# Calculated values of electron affinity and minimum direct gap, films that contain zinc

This table collects calculated electron affinity and minimum direct gap for 9 films that contain zinc. The calculations used r2SCAN+D4 and were carried out in the unnamed code. Geometries come from a prior relaxation with r2SCAN.

```
crystal            crystal structure    film  electron affinity (eV)  minimum direct gap (eV)
MgZn3Cd2O6(10-10)               P31m  15.3 Å                    4.45                    1.375
MgZn2Cd3O6(10-10)               P31m   5.1 Å                    4.27                    1.731
ZnCd2S3(100)                      C2  18.0 Å                    4.25                    2.035
HgZnTe2(11-20)                   R3m   8.9 Å                    3.90                    1.423
ZnHgTeSe(11-20)                 P3m1   6.4 Å                    3.80                    1.822
ZnSe(11-20)                 wurtzite   6.1 Å                    3.37                    2.807
MgZnSe2(11-20)                  P3m1   6.2 Å                    3.16                    3.054
MgZn4S5(100)                    Imm2   3.8 Å                    2.97                    3.497
Zn2BeSe2S(11-20)                P3m1   3.8 Å                    2.81                    3.622
```

Across the table, Zn2BeSe2S(11-20) is at the top end of the minimum direct gap range with 3.622 eV, and MgZn3Cd2O6(10-10) is at the bottom end with 1.375 eV. There is an inverse tendency: where the electron affinity is larger, the minimum direct gap is usually smaller. The tendency does not hold for MgZn2Cd3O6(10-10) and HgZnTe2(11-20). Although MgZn2Cd3O6(10-10) has a larger electron affinity (4.27 eV against 3.90 eV), its minimum direct gap is larger (1.731 eV against 1.423 eV).